# Point defects in crystals that contain oxygen and their maximum shift of a host atom, defect formation energy and maximum gap near the Fermi level

I calculated the maximum shift of a host atom, defect formation energy and maximum gap near the Fermi level of 7 point defects in crystals that contain oxygen with AM05, running SIESTA 5.4.2, and set out the values in the table below.

```
crystal,crystal structure,defect,max. shift of a host atom (Å),defect formation energy (eV),max. gap near the Fermi level (eV)
SnO2,I-42d,"Sn vacancy, cell of 23 atoms",0.81,6.3,1.00
K2PO3F,Pnma,"K vacancy (7-fold site), cell of 27 atoms",0.32,5.2,4.95
ZrTiPb2O6,Pmm2,"O vacancy (next to 2 Zr), cell of 29 atoms",0.17,5.2,1.47
TiSiO4,P2,"O vacancy (site 4 of 6), cell of 35 atoms",0.40,5.0,3.15
BaSnO3,P4/mmm,"O vacancy (site 2 of 2), −3% biaxial strain in the (001) plane, cell of 29 atoms",0.71,3.9,1.41
Li6BrClO2,P4/mmm,"Li vacancy (10-fold site), cell of 29 atoms",0.13,3.8,4.69
ZrHf3O8,Pmmm,"Zr-on-Hf antisite (site 3 of 3), cell of 24 atoms",0.01,0.3,3.53
```

By and large, maximum shift of a host atom and maximum gap near the Fermi level run against each other in this table. A counterexample: the K vacancy in K2PO3F (maximum shift of a host atom 0.32 Å, maximum gap near the Fermi level 4.95 eV) and the Zr-on-Hf antisite in ZrHf3O8 (maximum shift of a host atom 0.01 Å, maximum gap near the Fermi level 3.53 eV). The maximum shift of a host atom of the K vacancy in K2PO3F is larger, yet its maximum gap near the Fermi level is larger. No crystal in the table exceeds the K vacancy in K2PO3F in maximum gap near the Fermi level (4.95 eV), and none falls below the Sn vacancy in SnO2 (1.00 eV). The defects are neutral, and their energies are for atoms exchanged with the pure elements.